### Data on crystals of space group Cmcm that contain nitrogen: band gap and density

Calculated with r2SCAN in the unnamed code, the band gap and density of 7 crystals of space group Cmcm that contain nitrogen are set out below. The mean atomic mass requires no calculation, being determined by the formula.

| crystal | band gap (eV) | mean atomic mass (u) | density (g/cm³) |
|---|---|---|---|
| Hf3AlN | 0.0 | 115.29 | 11.5 |
| YGa2N3 | 1.2 | 45.06 | 6.5 |
| YIn2N3 | 0.9 | 60.09 | 6.4 |
| Zr3AlN | 0.0 | 62.93 | 6.0 |
| Zr3N2O3 | 3.3 | 43.71 | 5.1 |
| YAl2N3 | 2.3 | 30.82 | 4.7 |
| BaCaZnN2 | 1.1 | 54.16 | 4.6 |

The mean atomic masses and band gaps broadly run in opposite directions: crystals with a higher mean atomic mass mostly show a smaller band gap. Zr3N2O3 is an exception: its mean atomic mass is higher than that of YAl2N3 (43.71 u against 30.82 u), yet its band gap is larger (3.3 eV against 2.3 eV).